For each of 8 crystals of four elements, the file records the Poisson's ratio, longitudinal speed of sound and effective hole mass as calculated with PBEsol using Quantum ESPRESSO 7.5.

```
crystal            Poisson's ratio  longitudinal speed of sound (km/s)  hole mass (mₑ)
Na4SiGeO6 (Cm)                0.28                               5.866             3.7
TiSiN2O (Cc)                  0.32                               7.681             1.9
HfSiGe4N8 (R3m)               0.28                               7.482             0.8
BaTaNO2 (P4mm)                0.23                               5.609             0.5
MgZnHgS3 (P3m1)               0.36                               4.328             0.3
Al2InAsP2 (Imm2)              0.28                               5.835             0.2
Al3In2As3P2 (R3m)             0.28                               5.315             0.2
AlCdSbSe (R3m)                0.31                               4.069             0.2
```

Sorting the table by effective hole mass shows that the longitudinal speed of sound is mostly higher where the effective hole mass is larger, though not in every case. One counter-example is MgZnHgS3, whose effective hole mass of 0.3 mₑ is larger than the 0.2 mₑ of Al2InAsP2. Even so, its longitudinal speed of sound is lower, at 4.328 km/s compared with 5.835 km/s. Averaged over the 3 entries that contain silicon, the effective hole mass is 2.1 mₑ, compared with 0.3 mₑ for the rest.

Calculations of this kind cannot tell whether every crystal listed here can be made. Some are known only as theoretical structures.